Films with (100) faces: surface energy and work function

For 11 films with (100) faces, the table gives the surface energy and work function as calculated in SIESTA at the PBEsol level.

\begin{tabular}{lrrrr}
\hline
crystal & crystal structure & film & surface energy (J/m²) & work function (eV) \\
\hline
Fe2Ni3(100) & C2/m & 10.7 Å & 3.135 & 4.1 \\
CoNi4(100) & C2/m & 7.1 Å & 3.015 & 4.7 \\
Ni3Cu4(100) & C2/m & 4.1 Å & 2.589 & 4.6 \\
Al4Ni3Pt(100) & Cmmm & 11.6 Å & 2.505 & 4.2 \\
LaRh2B2C(100) & I4/mmm & 5.8 Å & 2.200 & 3.7 \\
Co2NiSi6(100) & Immm & 5.6 Å & 1.989 & 4.8 \\
TiCd(100) & P4/nmm & 7.2 Å & 1.811 & 3.2 \\
CaNi2Si2(100) & I4/mmm & 7.9 Å & 1.709 & 3.8 \\
MgGaN(100) & P4/nmm & 7.9 Å & 1.602 & 3.5 \\
La2InNi2(100) & P4/mbm & 11.3 Å & 1.408 & 2.2 \\
BaAl4(100) & I4/mmm & 9.1 Å & 0.976 & 3.1 \\
\hline
\end{tabular}

There is a tendency for the surface energy to be higher when the work function is larger. The tendency does not hold for Co2NiSi6(100) and Fe2Ni3(100). Although Co2NiSi6(100) has a larger work function (4.8 eV against 4.1 eV), its surface energy of 1.989 J/m² is lower than the 3.135 J/m² of Fe2Ni3(100). The mean work function is 4.1 eV among the 7 crystals that contain nickel and 3.4 eV among the rest.